**Table of bulk modulus, mean nearest-neighbour distance, maximum zone-centre phonon frequency without LO shift and Young's modulus for crystals of space group Amm2**

Listed are 7 crystals of space group Amm2 with their bulk modulus, mean nearest-neighbour distance, maximum zone-centre phonon frequency without LO shift and Young's modulus, as calculated by PET-MAD-S 1.6 in UPET.

| crystal | bulk modulus (GPa) | mean nearest-neighbour distance (Å) | max. phonon at Γ, no LO shift (cm⁻¹) | Young's modulus (GPa) |
|---|---|---|---|---|
| ZrTiGe2 | 109 | 2.659 | 266.25 | 103.62 |
| HfTiGe2 | 119 | 2.643 | 269.82 | 104.13 |
| MgHg3S4 | 55 | 2.514 | 331.04 | 38.34 |
| Mo2Si3Ge | 184 | 2.587 | 396.73 | 395.02 |
| ZrTi2NbSi8 | 132 | 2.508 | 457.34 | 223.61 |
| ZrTi2TaSi8 | 136 | 2.506 | 460.51 | 230.84 |
| ZrTi2VSi8 | 131 | 2.482 | 476.66 | 234.14 |

Values of the mean nearest-neighbour distance range from 2.482 Å for ZrTi2VSi8 to 2.659 Å for ZrTiGe2. A larger mean nearest-neighbour distance mostly goes with a lower maximum zone-centre phonon frequency without LO shift. The tendency does not hold for Mo2Si3Ge compared with MgHg3S4. With mean nearest-neighbour distance values of 2.587 Å and 2.514 Å, their maximum zone-centre phonon frequencies without LO shift are 396.73 cm⁻¹ and 331.04 cm⁻¹, so the maximum zone-centre phonon frequency without LO shift of Mo2Si3Ge is higher. No steady trend in the mean nearest-neighbour distance is seen when one element is replaced by the next in its group: ZrTi2VSi8 2.482 Å, ZrTi2NbSi8 2.508 Å, ZrTi2TaSi8 2.506 Å.